**Mean nearest-neighbour distance, Young's modulus and Poisson's ratio of crystals of space group Fm-3m**

Table 1 gives calculated values of mean nearest-neighbour distance, Young's modulus and Poisson's ratio for 11 crystals of space group Fm-3m. The calculations used PBEsol and were run in VASP 6.6.1. Unlike the other columns, the mean atomic mass comes from the formula alone.

| crystal | mean atomic mass (u) | mean nearest-neighbour distance (Å) | Young's modulus (GPa) | Poisson's ratio |
|---|---|---|---|---|
| Nb3In | 98.4 | 2.87 | 28.2 | 0.4719 |
| InMo3 | 100.7 | 2.77 | 115.8 | 0.4130 |
| K3Ba | 63.7 | 4.45 | 4.3 | 0.3537 |
| KW3 | 147.7 | 2.82 | 152.9 | 0.3535 |
| Ta3Fe | 149.7 | 2.73 | 205.5 | 0.3482 |
| KNa3 | 27.0 | 3.83 | 6.0 | 0.3474 |
| K3Na | 35.1 | 4.28 | 4.0 | 0.3453 |
| Cu6AuPt | 96.7 | 2.61 | 187.0 | 0.3315 |
| Cs2PtI6 | 135.8 | 2.97 | 15.3 | 0.2687 |
| Ba2ScNbO6 | 50.9 | 2.18 | 245.6 | 0.2450 |
| Ba6GeSnO2 | 104.7 | 2.90 | 67.4 | 0.2304 |

- The Young's modulus ranges from 4.0 GPa for K3Na to 245.6 GPa for Ba2ScNbO6.
- Crystals with a higher Young's modulus tend to have a smaller mean nearest-neighbour distance.
- One exception concerns K3Ba and K3Na. Of the two, K3Ba has the higher Young's modulus, at 4.3 GPa compared with 4.0 GPa. Its mean nearest-neighbour distance of 4.45 Å is nevertheless larger than the 4.28 Å found for K3Na.
- The 4 crystals that contain potassium have a mean Young's modulus of 41.8 GPa. The remaining crystals average 123.5 GPa.